For this exercise, the volume per atom and elastic constant C11 of 13 crystals with the cubic Laves structure were calculated with SevenNet-0, using SevenNet 0.13.0, and collected in the table below.

```
crystal  volume per atom (Å³)  C11 (GPa)
ScAl2                   18.20        134
NaAs2                   22.58         36
LaAl2                   22.50         92
MgRu2                   16.14        164
ThIr2                   19.13        223
ZrZn2                   16.99        153
NaSb2                   30.40         33
NaBi2                   34.65         29
ZrV2                    16.61        145
HfZn2                   16.59        154
ZrCo2                   13.85        219
ZrFe2                   14.60        210
Co2Mo                   12.24        330
```

When the crystals were compared by volume per atom and by elastic constant C11, a larger volume per atom was mostly matched by a lower elastic constant C11. For ThIr2 compared with HfZn2, the tendency was reversed. The volume per atom was 19.13 Å³ against 16.59 Å³, while the elastic constant C11 was 223 GPa against 154 GPa, so ThIr2 had the larger volume per atom and still the higher elastic constant C11.